The following net spin moments per atom values were obtained from GPAW 26.7.0 calculations with LDA+U. The set comprised 8 crystals of two elements. The crystal structures had been relaxed with PBEsol beforehand. Unlike the other columns, the mean atomic mass came directly from the composition.

| crystal | mean atomic mass (u) | net moment per atom (μB) |
|---|---|---|
| VO2 (rutile) | 27.6 | 0.333 |
| MnO2 (Pnnm) | 29.0 | 0.000 |
| Cr2O3 (R-3c) | 30.4 | 0.000 |
| Mn3O4 (Fd-3m) | 32.7 | 0.429 |
| Co3O4 (Fd-3m) | 34.4 | 0.489 |
| MnO (rock salt) | 35.5 | 2.500 |
| FeO (rock salt) | 35.9 | 2.002 |
| Fe3S4 (F-43m) | 42.3 | 0.893 |

As a rule, where the net spin moment per atom was larger, the mean atomic mass was higher too. MnO and Fe3S4 went against this trend. MnO had the larger net spin moment per atom of the two (2.500 μB against 0.893 μB), yet its mean atomic mass was lower: 35.5 u against 42.3 u.